**Calculated Drude plasma energy, basal-plane product of resistivity and mean free path and formation energy for crystals that contain aluminium**

This table covers 10 crystals that contain aluminium. It gives their Drude plasma energy, basal-plane product of resistivity and mean free path and formation energy, calculated with PBE. The program was VASP 6.6.1.

| crystal | structure | Drude plasma energy (eV) | basal-plane product of resistivity and mean free path (×10⁻¹⁶ Ω m²) | formation energy (eV/atom) |
|---|---|---|---|---|
| TiAl2Ru3 | P-3m1 | 4.44 | 10.38 | -0.73 |
| TaAlCoRu | P4mm | 3.54 | 10.63 | -0.49 |
| Al2FeCo3 | P-3m1 | 3.79 | 15.78 | -0.43 |
| SrAl2Ga2 | P-3m1 | 4.66 | 13.70 | -0.19 |
| Al4Co | R-3m | 7.15 | 9.13 | -0.13 |
| Al2Mo | P4/mmm | 3.80 | 15.41 | -0.06 |
| Al3NiAg | R3m | 6.80 | 8.96 | -0.06 |
| Al3Cu | P-3m1 | 9.18 | 7.78 | -0.04 |
| Al3Ag | R-3m | 9.37 | 7.44 | -0.03 |
| AlCu3Ag | R3m | 7.10 | 9.16 | 0.00 |

Al2FeCo3 has the largest basal-plane product of resistivity and mean free path in the table, 15.78 ×10⁻¹⁶ Ω m². Al3Ag has the smallest basal-plane product of resistivity and mean free path, 7.44 ×10⁻¹⁶ Ω m². As a rule, the basal-plane product of resistivity and mean free path is smaller where the Drude plasma energy is higher. The rule is not strict. Not every pair fits. For Al2Mo the Drude plasma energy is 3.80 eV and the basal-plane product of resistivity and mean free path is 15.41 ×10⁻¹⁶ Ω m². For TaAlCoRu they are 3.54 eV and 10.63 ×10⁻¹⁶ Ω m². The basal-plane product of resistivity and mean free path of Al2Mo is larger, although its Drude plasma energy is higher. Split the table. The 3 crystals that contain silver average 8.52 ×10⁻¹⁶ Ω m² in basal-plane product of resistivity and mean free path. The others average 11.83 ×10⁻¹⁶ Ω m².